Results for crystals of space group Amm2 that contain oxygen: effective hole mass, band gap and formation energy

Below are 13 crystals of space group Amm2 that contain oxygen. For each, the effective hole mass, band gap and formation energy were calculated with PBEsol, using GPAW 26.7.0.

| crystal | hole mass (mₑ) | band gap (eV) | formation energy (eV/atom) |
|---|---|---|---|
| Cd2Ag2AsPO8 | 2.0 | 0.4 | -1.2432 |
| CaZnCd2O4 | 0.4 | 0.5 | -1.5402 |
| Na4CrSO8 | 3.9 | 2.8 | -1.9064 |
| TiSnPb2O6 | 0.6 | 2.2 | -1.9069 |
| YVPb2O6 | 0.7 | 2.3 | -2.2066 |
| PbTiO3 | 0.5 | 1.8 | -2.3595 |
| ZrHfPb2O6 | 0.6 | 2.6 | -2.5500 |
| ZrHf2Pb3O9 | 0.6 | 2.5 | -2.5517 |
| HfPbO3 | 0.6 | 2.5 | -2.5571 |
| BaTi2SnO6 | 2.2 | 1.6 | -2.7503 |
| CaZr2PbO6 | 0.7 | 3.2 | -2.9295 |
| Hf3SnO8 | 1.5 | 3.0 | -3.0388 |
| NaLaHf2O6 | 1.4 | 3.7 | -3.2537 |

On the whole, the formation energy is lower where the band gap is larger. This is a tendency, not a law. Compare Na4CrSO8 and BaTi2SnO6. The band gap of Na4CrSO8 is larger, at 2.8 eV against 1.6 eV. Yet its formation energy is higher: -1.9064 eV/atom against -2.7503 eV/atom. Among these crystals, the formation energy of Cd2Ag2AsPO8 is highest, namely -1.2432 eV/atom. That of NaLaHf2O6 is lowest, namely -3.2537 eV/atom. On average, the formation energy is -2.7903 eV/atom for the 5 crystals that contain hafnium, and -2.1053 eV/atom for the rest.